Point defects in crystals that contain tin, with calculated maximum atomic spin moment, maximum shift of a host atom and defect formation energy

Each row of the table is one of 7 point defects in crystals that contain tin, and the columns give its maximum atomic spin moment, maximum shift of a host atom and defect formation energy. The numbers were calculated in VASP 6.6.1 with r2SCAN.

| crystal | crystal structure | defect | max. spin moment of an atom (μB) | max. shift of a host atom (Å) | defect formation energy (eV) |
|---|---|---|---|---|---|
| NaSnP | P6_3mc | P interstitial, cell of 25 atoms | 0.19 | 0.40 | 1.67 |
| SnO2 | I4_1/amd | Sn vacancy, cell of 29 atoms | 0.69 | 0.54 | 12.75 |
| Cd2SnO4 | spinel | Sn vacancy, cell of 27 atoms | 0.71 | 0.33 | 10.26 |
| MnAuSn | half-Heusler | Sn vacancy, cell of 23 atoms | 4.35 | 0.04 | 2.34 |
| HfSn3O8 | Cmmm | Sn vacancy (site 1 of 2), cell of 23 atoms | 0.74 | 0.47 | 12.63 |
| Ba2ZrSnO6 | P4/mmm | Ba vacancy, cell of 29 atoms | 0.14 | 0.12 | 9.87 |
| Sn2SO3 | R-3m | Sn vacancy (6-fold site), cell of 23 atoms | 0.63 | 0.41 | 10.13 |

The Sn vacancy in SnO2 has the largest maximum shift of a host atom in the table, at 0.54 Å. The smallest maximum shift of a host atom belongs to the Sn vacancy in MnAuSn, at 0.04 Å. Across the table, a higher defect formation energy tends to go with a larger maximum shift of a host atom. Compare the Ba vacancy in Ba2ZrSnO6 with the P interstitial in NaSnP. Although the Ba vacancy in Ba2ZrSnO6 has the higher defect formation energy (9.87 eV, against 1.67 eV), its maximum shift of a host atom of 0.12 Å is smaller than the 0.40 Å of the P interstitial in NaSnP.